### Crystals that contain lead: computed Young's modulus and elastic constant C44

The table lists Young's modulus and elastic constant C44 for 11 crystals that contain lead, calculated at the PBE level with CP2K.

| crystal | Young's modulus (GPa) | C44 (GPa) |
|---|---|---|
| Ge3Pb (P-6m2) | 62 | 21.5 |
| WPb2 (P6_422) | 79 | 32.9 |
| Ca2PbCl6 (P-3m1) | 31 | 22.2 |
| CdPbTeSe (R3m) | 49 | 21.1 |
| Li2InPb (P4/mmm) | 38 | 21.6 |
| CdPbTeS (R3m) | 43 | 15.1 |
| HfNiPb (half-Heusler) | 184 | 71.4 |
| LiPbAs (P4_2/mmc) | 22 | 5.0 |
| CdPb2Te2Se (P-3m1) | 50 | 20.9 |
| Sr2TiPbO6 (P4/mmm) | 196 | 69.7 |
| SiPb (zinc blende) | 65 | 33.0 |

A higher elastic constant C44 generally goes with a higher Young's modulus across these crystals. The tendency does not hold for Ca2PbCl6 and CdPb2Te2Se. With a higher elastic constant C44 (22.2 GPa against 20.9 GPa), Ca2PbCl6 still has a lower Young's modulus (31 GPa against 50 GPa). The Young's moduli span 22 GPa (LiPbAs) to 196 GPa (Sr2TiPbO6).